## A look at crystals that contain potassium through their mean nearest-neighbour distance and band gap

What follows is a table of 19 crystals that contain potassium. For each, the mean nearest-neighbour distance and band gap come from calculations with PBEsol, carried out in Quantum ESPRESSO 7.5. With PBEsol, calculated band gaps usually come out smaller than those found in measurements. A calculation of this sort does not reveal whether all of these crystals can be synthesised. Several may exist only on paper.

\begin{tabular}{lrr}
\hline
crystal & mean nearest-neighbour distance (Å) & band gap (eV) \\
\hline
KRhO2 (R-3m) & 2.21 & 1.3 \\
KSnP (P6\_3/mmc) & 2.99 & 0.0 \\
K3SbBr6 (Fm-3m) & 3.06 & 2.8 \\
KBaGeO3F (P-6m2) & 2.09 & 2.9 \\
KLiBi2O6 (R32) & 2.16 & 0.2 \\
KLaHf2O6 (P4/mmm) & 2.20 & 3.5 \\
K2AgSbBr6 (Fm-3m) & 2.97 & 0.6 \\
K3TaSb2O9 (Cmmm) & 2.15 & 0.6 \\
RbK5I6 (C2/m) & 3.48 & 3.9 \\
KLiTe (P6\_3/mmc) & 3.01 & 2.4 \\
KHgS (C2/m) & 2.82 & 1.0 \\
RbK3Bi8 (P-4m2) & 3.45 & 0.0 \\
KInSe2 (I-42d) & 2.75 & 1.3 \\
K2PbBi3 (R-3m) & 3.50 & 0.0 \\
KInSeO (Pmm2) & 2.35 & 0.0 \\
K4HF3 (Pm-3m) & 2.67 & 4.1 \\
KYCu2O4 (Amm2) & 1.98 & 0.0 \\
CsKSnF6 (P3m1) & 2.19 & 5.5 \\
KCuTe (P6\_3/mmc) & 2.88 & 0.7 \\
\hline
\end{tabular}

- There is no evident pattern connecting the mean nearest-neighbour distance with the band gap among these crystals.
- On average, the band gap is 4.2 eV for the 3 crystals that contain fluorine and 1.1 eV for the remaining ones.
- The crystals RbK5I6 and K2PbBi3 have nearly the same mean nearest-neighbour distance, 3.48 Å and 3.50 Å, yet their band gap differs clearly: 3.9 eV against 0.0 eV.